Computed maximum atomic spin moment and band gap on the k-point mesh for a set of crystals that contain fluorine

The maximum atomic spin moment and band gap on the k-point mesh given here for 8 crystals that contain fluorine were obtained by calculation, with r2SCAN as the method and VASP as the code. Structural relaxation was carried out earlier with PBE+U, and the relaxed structures served as input for these calculations. A gap below 0.1 eV counts as zero.

| crystal | structure | max. spin moment of an atom (μB) | gap on the k-point mesh (eV) |
|---|---|---|---|
| VAl2O4F | P3_2 | 1.9 | 1.31 |
| K2NaCo2F7 | Fmmm | 2.7 | 0.00 |
| CsK3Mn2F12 | P-4m2 | 2.8 | 3.36 |
| KSc2CrF10 | Pmma | 2.9 | 2.73 |
| Rb2CrCo3F12 | C2/m | 3.1 | 0.00 |
| FeNiAgF6 | P4_2nm | 4.2 | 1.07 |
| K2Mn2F7 | Imma | 4.5 | 0.00 |
| K3MgMn2F9 | P4/mmm | 4.6 | 2.49 |

Looking at the maximum atomic spin moment column, K3MgMn2F9 stands at the top with 4.6 μB, whereas VAl2O4F, at 1.9 μB, has the smallest maximum atomic spin moment of the table. Sorting the table by maximum atomic spin moment does not bring the band gap on the k-point mesh into any recognisable order. Averaged over the 3 crystals that contain manganese, the maximum atomic spin moment is 4.0 μB. For the rest of the table the mean is 3.0 μB. These calculations leave open whether all the crystals can be made, since some of them have so far existed only on paper.